## Results for cadmium-doped crystals: substitution energy and distance to the site's neighbours

For 12 cadmium-doped crystals, substitution energy and distance to the site's neighbours were calculated with PET-OMat-S in UPET 0.3.1. The table sums up what came out.

| crystal | crystal structure | defect | substitution energy (eV) | mean distance to neighbours (Å) |
|---|---|---|---|---|
| BPO4 | I-4 | Cd-doped, cell of 30 atoms | 5.0 | 2.11 |
| GaN | zinc blende | Cd-doped, cell of 32 atoms | 3.2 | 2.21 |
| TiSi | Pnma | Cd-doped, cell of 32 atoms | 2.5 | 2.71 |
| AlInO3 | R32 | Cd-doped, cell of 40 atoms | 2.1 | 2.34 |
| YSc2Ga2N5 | R-3m | Cd-doped, cell of 30 atoms | 2.1 | 2.37 |
| Ga2InN3 | P3m1 | Cd-doped, cell of 36 atoms | 1.8 | 2.19 |
| Ga3In5Ir4 | P-43m | Cd-doped, cell of 24 atoms | 0.6 | 2.81 |
| Al6CoAg3 | P3m1 | Cd-doped, cell of 30 atoms | 0.4 | 2.59 |
| AlIn2Sb3 | P3m1 | Cd-doped, cell of 36 atoms | 0.4 | 2.82 |
| InAu2Bi | P-6m2 | Cd-doped, cell of 32 atoms | 0.2 | 2.96 |
| Ag | fcc | Cd-doped, cell of 27 atoms | −0.3 | 2.95 |
| CuPd | CsCl type | Cd-doped, cell of 32 atoms | −0.5 | 2.70 |

Cd-doped InAu2Bi comes out on top for distance to the site's neighbours with 2.96 Å, while Cd-doped BPO4 sits at the bottom with 2.11 Å. Sorting by substitution energy mostly sorts by distance to the site's neighbours in reverse: crystals with a higher substitution energy generally show a smaller distance to the site's neighbours. Cd-doped TiSi and Cd-doped Ga2InN3 are a case where it does not hold. Cd-doped TiSi has 2.5 eV for substitution energy and Cd-doped Ga2InN3 has 1.8 eV, yet the distance to the site's neighbours of Cd-doped TiSi is larger, at 2.71 Å against 2.19 Å. The 3 crystals that contain nitrogen have a mean distance to the site's neighbours of 2.26 Å, against 2.67 Å for the rest. Quick note on the defects: they are neutral, and the energies assume exchange of atoms with the pure elements.